**Volumes per atom in crystals of four elements**

The table lists the calculated volumes per atom of 13 crystals of four elements, obtained with PBE in VASP. The column for mean atomic mass reflects the formula alone, not the calculations.

| crystal | mean atomic mass (u) | volume per atom (Å³) |
|---|---|---|
| CuAsH2O4 (Pna2_1) | 26 | 12.89 |
| K2TaNbO6 (R-3m) | 45 | 13.06 |
| ScAl2In3N6 (Cm) | 44 | 13.86 |
| AlGa3AsN3 (Amm2) | 44 | 14.27 |
| Sr2HfPbO6 (P4/m) | 66 | 14.59 |
| Ti2NiPt3Si2 (Pm) | 99 | 14.91 |
| LuBi2ClO4 (P4/mmm) | 87 | 16.99 |
| ErGa2NiAu (P4/nmm) | 112 | 17.84 |
| YZr4Ni5Sn5 (R3m) | 89 | 19.85 |
| InAgAu2Sn (P3m1) | 147 | 22.64 |
| CuAgSnBi (Pmm2) | 125 | 23.10 |
| Dy3GaFeSe7 (P6_3) | 97 | 23.52 |
| PrInCoSn3 (Cmmm) | 112 | 24.51 |

Among these crystals the volume per atom is largest for PrInCoSn3 (24.51 Å³) and smallest for CuAsH2O4 (12.89 Å³). In most cases the mean atomic mass is higher where the volume per atom is larger. Dy3GaFeSe7 departs from this: its volume per atom is larger than that of ErGa2NiAu (23.52 Å³ against 17.84 Å³), yet its mean atomic mass is lower (97 u against 112 u). A second deviation occurs between PrInCoSn3 and InAgAu2Sn, where the larger volume per atom belongs to PrInCoSn3 (24.51 Å³ against 22.64 Å³) but the mean atomic mass of PrInCoSn3, 112 u, is lower than that of InAgAu2Sn, 147 u. For the 4 crystals that contain tin, the mean volume per atom is 22.53 Å³, against 15.77 Å³ for the others.

Such calculations leave open whether every one of these crystals can be made, and some are known only on paper.